For 8 crystals of four elements we have calculated the minimum direct gap and effective hole mass with mBJ, using VASP, and the results are collected in the following table. The crystal structures used here had been relaxed beforehand with PBE.

```json
[
  {"crystal": "ZrTiGe2O6 (Amm2)", "minimum direct gap (eV)": 2.89, "hole mass (mₑ)": 0.94},
  {"crystal": "MgSn2PbO6 (R3)", "minimum direct gap (eV)": 3.27, "hole mass (mₑ)": 2.29},
  {"crystal": "Li2WSnO6 (R3)", "minimum direct gap (eV)": 3.95, "hole mass (mₑ)": 4.06},
  {"crystal": "ZnPbTeSe (P3m1)", "minimum direct gap (eV)": 2.21, "hole mass (mₑ)": 0.56},
  {"crystal": "HfSiN2O (Cm)", "minimum direct gap (eV)": 4.63, "hole mass (mₑ)": 3.04},
  {"crystal": "Mg2Zn2TeSe3 (Fmm2)", "minimum direct gap (eV)": 2.84, "hole mass (mₑ)": 0.53},
  {"crystal": "HfTiCd2O6 (R3)", "minimum direct gap (eV)": 3.65, "hole mass (mₑ)": 1.66},
  {"crystal": "PbBiSbO6 (P312)", "minimum direct gap (eV)": 2.09, "hole mass (mₑ)": 0.76}
]
```

- The effective hole mass is largest for Li2WSnO6, where it reaches 4.06 mₑ, and smallest for Mg2Zn2TeSe3, where it comes to 0.53 mₑ.
- The table suggests that the effective hole mass generally follows the minimum direct gap: crystals whose minimum direct gap is larger mostly have an effective hole mass that is larger too.
- The tendency does not hold for Mg2Zn2TeSe3 and PbBiSbO6. With a larger minimum direct gap (2.84 eV against 2.09 eV), Mg2Zn2TeSe3 still has a smaller effective hole mass (0.53 mₑ against 0.76 mₑ).